**Crystals that contain rhodium, density of states near the Fermi level and volume per atom**

For 8 crystals that contain rhodium I calculated the density of states near the Fermi level and volume per atom with r2SCAN, running the calculations in VASP. The table lists the results.

<table>
<tr><th>crystal</th><th>structure</th><th>DOS within 0.2 eV of the Fermi level (states/eV per atom)</th><th>volume per atom (Å³)</th></tr>
<tr><td>CoRh</td><td>P-3m1</td><td>1.042</td><td>12.5</td></tr>
<tr><td>RhSe2</td><td>rutile</td><td>1.218</td><td>20.7</td></tr>
<tr><td>RhIrO4</td><td>Cmmm</td><td>0.513</td><td>10.6</td></tr>
<tr><td>Al4NiCuRhRu</td><td>Pmm2</td><td>0.430</td><td>12.8</td></tr>
<tr><td>LiLa2Rh2</td><td>P4/mbm</td><td>0.688</td><td>23.1</td></tr>
<tr><td>CaRh2</td><td>cubic Laves</td><td>1.023</td><td>17.7</td></tr>
<tr><td>PtRhSi</td><td>half-Heusler</td><td>0.317</td><td>14.8</td></tr>
<tr><td>AuRh3</td><td>Cu3Au type</td><td>1.983</td><td>14.7</td></tr>
</table>

Across this table, the density of states near the Fermi level shows no clear dependence on the volume per atom. Although PtRhSi (14.8 Å³) and AuRh3 (14.7 Å³) are close in volume per atom, their density of states near the Fermi level differs clearly, with 0.317 states/eV per atom for PtRhSi against 1.983 states/eV per atom for AuRh3. I find the largest volume per atom for LiLa2Rh2 (23.1 Å³) and the smallest volume per atom for RhIrO4 (10.6 Å³).